# Results for crystals with the wurtzite structure: elastic constant C44, bulk modulus and lattice parameter a

For 11 crystals with the wurtzite structure, the elastic constant C44, bulk modulus and lattice parameter a were calculated with MACE-MPA-0+D3(BJ), using MACE 0.3.16. The results are collected in the following table.

\begin{tabular}{lrrr}
\hline
crystal & C44 (GPa) & bulk modulus (GPa) & a (Å) \\
\hline
LiCl & 8 & 25.69 & 3.880 \\
AgCl & 0 & 35.67 & 4.228 \\
InSb & 16 & 44.12 & 4.618 \\
HgSe & 8 & 44.15 & 4.382 \\
InAs & 19 & 57.64 & 4.323 \\
GaAs & 28 & 76.40 & 4.007 \\
BP & 82 & 149.41 & 3.162 \\
GaN & 82 & 162.22 & 3.180 \\
BAs & 67 & 172.93 & 3.366 \\
AlN & 106 & 178.28 & 3.114 \\
BN & 268 & 431.90 & 2.529 \\
\hline
\end{tabular}

The values of the lattice parameter a spanned the range between BN, with 2.529 Å, and InSb, with 4.618 Å. As a tendency, the elastic constant C44 decreased across the table as the lattice parameter a increased. An exception was found in InSb and AgCl. Although the lattice parameter a was larger for InSb (4.618 Å) than for AgCl (4.228 Å), the elastic constant C44 of InSb was higher: 16 GPa against 0 GPa. InAs and LiCl also ran against the tendency. InAs had the larger lattice parameter a, 4.323 Å against 3.880 Å, but its elastic constant C44 was higher, 19 GPa compared with 8 GPa. The series BN 2.529 Å, AlN 3.114 Å, GaN 3.180 Å showed a steady rise of the lattice parameter a as one element was replaced by the next one down its group. Splitting the table into the 3 crystals that contain nitrogen and the rest gave mean values of the lattice parameter a of 2.941 Å and 3.996 Å, respectively.